# Table of band gap and ionisation energy for films with (110) faces

Here we look at 13 films with (110) faces. Their band gap and ionisation energy were calculated in Quantum ESPRESSO with PBE, and the table below shows the results.

| crystal | crystal structure | film | band gap (eV) | ionisation energy (eV) |
|---|---|---|---|---|
| LaH3(110) | Fm-3m | 9.8 Å | 0.735 | 2.47 |
| NbP(110) | I4_1md | 8.3 Å | 0.000 | 3.97 |
| SnPbTe2(110) | P4/mmm | 16.2 Å | 0.347 | 4.19 |
| SiGe(110) | zinc blende | 15.9 Å, H-capped | 0.921 | 4.47 |
| ReMoTe2S2(110) | Imm2 | 10.2 Å | 0.195 | 4.62 |
| CdTe(110) | zinc blende | 9.4 Å | 1.390 | 5.29 |
| GaP(110) | zinc blende | 5.8 Å | 0.513 | 5.42 |
| Cs3K2Cl5(110) | P4/mmm | 5.7 Å | 4.228 | 5.46 |
| LiI(110) | rock salt | 10.6 Å | 3.591 | 5.79 |
| NaCl(110) | rock salt | 10.1 Å | 4.241 | 6.23 |
| CaV2O6(110) | C2/m | 13.8 Å | 2.505 | 7.27 |
| TiO2(110) | C2/m | 10.7 Å | 2.783 | 7.29 |
| SiO2(110) | I-4 | 18.8 Å | 3.815 | 8.08 |

Of all the crystals here, SiO2(110) has the highest ionisation energy (8.08 eV), while LaH3(110) has the lowest (2.47 eV). If you plot the ionisation energy against the band gap, most points follow a rising trend, so a larger band gap usually means a higher ionisation energy. You can see an exception in LaH3(110) and ReMoTe2S2(110): LaH3(110) has the larger band gap of the two, 0.735 eV compared with 0.195 eV, and still its ionisation energy (2.47 eV) is lower than that of ReMoTe2S2(110) (4.62 eV). Compare also Cs3K2Cl5(110) with CaV2O6(110). Although Cs3K2Cl5(110) has the larger band gap, 4.228 eV as opposed to 2.505 eV, the ionisation energy of Cs3K2Cl5(110) is lower: 5.46 eV against 7.27 eV for CaV2O6(110). Averaged over the 3 crystals that contain oxygen, the ionisation energy comes to 7.55 eV, compared with 4.79 eV for the rest of the table.